A survey of minimum direct gaps in crystals of space group P-3m1

For 7 crystals of space group P-3m1, the minimum direct gaps were calculated with r2SCAN+D3(BJ), using VASP 6.6.1. The results are collected in the table that follows. All structures entered the calculations already relaxed, the relaxation having been done with PBE. Unlike the other columns, the mean atomic mass was not calculated but derived from each formula.

```
crystal     minimum direct gap (eV)  mean atomic mass (u)
Na3AsP2H18                     0.96                     9
RbLi3O2                        2.38                    23
La2O3                          4.36                    65
RbAg3O2                        1.62                    74
Lu2O3                          4.75                    80
Ag3Bi2SbS6                     1.01                    88
RbAu3O2                        2.19                   118
```

Of all the entries, Lu2O3 shows the largest minimum direct gap and Na3AsP2H18 the smallest: 4.75 eV against 0.96 eV. The minimum direct gap does not appear to follow the mean atomic mass in any recognisable way here.